**Computed volume per atom and density of selected crystals of two elements**

We calculated the volume per atom and density of 6 crystals of two elements with M06-L in ABACUS, and the table summarizes the results. No calculation was needed for the mean atomic mass, since it follows from the formula.

| crystal | structure | mean atomic mass (u) | volume per atom (Å³) | density (g/cm³) |
|---|---|---|---|---|
| NaCl | rock salt | 29.22 | 23.60 | 2.06 |
| MgO | rock salt | 20.15 | 9.68 | 3.46 |
| GaP | zinc blende | 50.35 | 20.24 | 4.13 |
| InP | zinc blende | 72.90 | 26.05 | 4.65 |
| ZnSe | zinc blende | 72.18 | 23.20 | 5.17 |
| SnSe2 | CdI2 type | 92.22 | 27.10 | 5.65 |

The mean atomic mass and the volume per atom tend to go together in this table: a higher mean atomic mass usually comes with a larger volume per atom. GaP and NaCl go against this trend. GaP has the higher mean atomic mass of the two (50.35 u against 29.22 u), yet its volume per atom (20.24 Å³) is smaller than that of NaCl (23.60 Å³).